For 11 crystals of space group Cmmm that contain tin, the mean nearest-neighbour distance, density, formation energy and band gap were calculated with LDA using SIESTA. The values are given below.

```
crystal     mean nearest-neighbour distance (Å)  density (g/cm³)  formation energy (eV/atom)  band gap (eV)
SiGe2SnO8                                1.8499             6.10                       −2.32            1.7
GeSnO4                                   1.9285             6.56                       −1.88            0.7
HfSnO4                                   2.0604             8.22                       −2.94            2.1
Ti2SnPb3O9                               2.0860             8.76                       −2.36            2.3
GeSnS2O2                                 2.1204             5.17                       −0.95            0.0
GeSnSe2O2                                2.1686             6.12                       −0.76            0.0
Ba4SnPbO8                                2.2188             7.15                       −2.60            1.7
TiSnSe4                                  2.5350             5.49                       −0.56            0.0
Co2IrSn3                                 2.6099            10.66                       −0.12            0.0
HfSnSe4                                  2.6149             6.58                       −0.65            0.0
ZrSnSe4                                  2.6379             5.57                       −0.68            0.0
```

Where a crystal has a higher formation energy than another, its band gap is in most cases smaller. An exception is found for Ti2SnPb3O9 and HfSnO4: Ti2SnPb3O9 has the higher formation energy of the two (−2.36 eV/atom against −2.94 eV/atom), yet its band gap is larger (2.3 eV against 2.1 eV).

Averaged over the 7 crystals that contain oxygen, the formation energy comes to −1.97 eV/atom, while the other crystals give a mean of −0.50 eV/atom. In terms of formation energy, Co2IrSn3 comes out on top with −0.12 eV/atom, and HfSnO4 at the bottom with −2.94 eV/atom. Replacing one element by heavier members of the same group does not shift the formation energy in one direction all the way, as shown by TiSnSe4 −0.56 eV/atom, ZrSnSe4 −0.68 eV/atom, HfSnSe4 −0.65 eV/atom.

LDA usually gives volumes slightly smaller than measured, and so densities slightly too high.